### A table of density, minimum optical phonon frequency, Young's modulus and bulk modulus for crystals of space group Cm that contain tungsten

The values in the table below are the density, minimum optical phonon frequency, Young's modulus and bulk modulus of 7 crystals of space group Cm that contain tungsten, calculated with PET-OMat-S using UPET.

| crystal | density (g/cm³) | min. optical phonon at Γ (cm⁻¹) | Young's modulus (GPa) | bulk modulus (GPa) |
|---|---|---|---|---|
| TaW5N6 | 15.653 | 81 | 389.2 | 357.5 |
| Nb3W4 | 14.184 | 88 | 205.8 | 238.0 |
| CrRh10W | 12.482 | 87 | 293.8 | 250.5 |
| TaWMo3 | 13.305 | 135 | 271.9 | 248.9 |
| Ta2NbW3C6 | 13.486 | 121 | 484.8 | 322.7 |
| Nb3Co6AgW3 | 11.914 | 69 | 246.2 | 208.6 |
| ZrTa2W3C6 | 13.395 | 58 | 433.6 | 307.2 |

Ta2NbW3C6 comes out with the highest Young's modulus in the table (484.8 GPa), and Nb3W4 with the lowest Young's modulus (205.8 GPa). The Young's modulus follows the bulk modulus fairly well, in the sense that crystals whose bulk modulus is higher mostly have a higher Young's modulus too. Not every pair fits, though. TaW5N6 has a bulk modulus of 357.5 GPa and Ta2NbW3C6 one of 322.7 GPa, so TaW5N6 is the one with the higher bulk modulus, and still its Young's modulus of 389.2 GPa is lower than the 484.8 GPa of Ta2NbW3C6. If you separate out the 4 crystals that contain tantalum, their mean Young's modulus is 394.9 GPa, against 248.6 GPa for the remaining ones. These calculations do not settle whether each of these crystals can be made, and some of them exist only on paper.